# Table of minimum optical phonon frequency, volume per atom, bulk modulus and density for crystals of four elements

We consider 11 crystals of four elements. Their minimum optical phonon frequency, volume per atom, bulk modulus and density were calculated with UPET at the PET-OMat-S level and are listed below.

```
crystal              min. optical phonon at Γ (cm⁻¹)  volume per atom (Å³)  bulk modulus (GPa)  density (g/cm³)
MgZn5Se2S4 (P3m1)                              32.71                 21.80               61.18            4.045
Mg3SnTe2S2 (P4/mmm)                          -106.06                 24.63               47.39            4.305
Al2Ga2Sb3As (R3m)                              37.26                 28.40               49.98            4.630
AlGa2AsN2 (Imm2)                              118.33                 14.70              112.57            5.070
LiLu4GaS8 (F-43m)                              47.75                 23.04               55.57            5.319
ZrTiVC2 (R3m)                                 142.17                 12.61              165.41            5.639
LiNd2AgSb4 (P-4m2)                             48.43                 25.78               56.33            7.169
Tl2BiSbTe4 (C2/m)                              29.36                 35.86               27.33            7.234
Hg6TeSeS4 (P3m1)                               14.74                 29.19               42.99            7.294
Eu2MnCrBi4 (Imm2)                              40.83                 28.98               32.78            8.931
LiTiFePt (F-43m)                              149.08                 13.32               99.63            9.531
```

In general, a larger volume per atom goes together with a lower bulk modulus. Compare Al2Ga2Sb3As with Mg3SnTe2S2. The volume per atom is larger for Al2Ga2Sb3As (28.40 Å³, against 24.63 Å³), while the bulk modulus of Al2Ga2Sb3As is higher (49.98 GPa, against 47.39 GPa). The bulk modulus is highest for ZrTiVC2, at 165.41 GPa, and lowest for Tl2BiSbTe4, at 27.33 GPa. The 3 crystals that contain tellurium have a mean bulk modulus of 39.24 GPa, while the others have one of 79.18 GPa.

In the table of phonon frequencies, a negative value denotes an imaginary frequency. Its presence means that the structure is not stable in this form.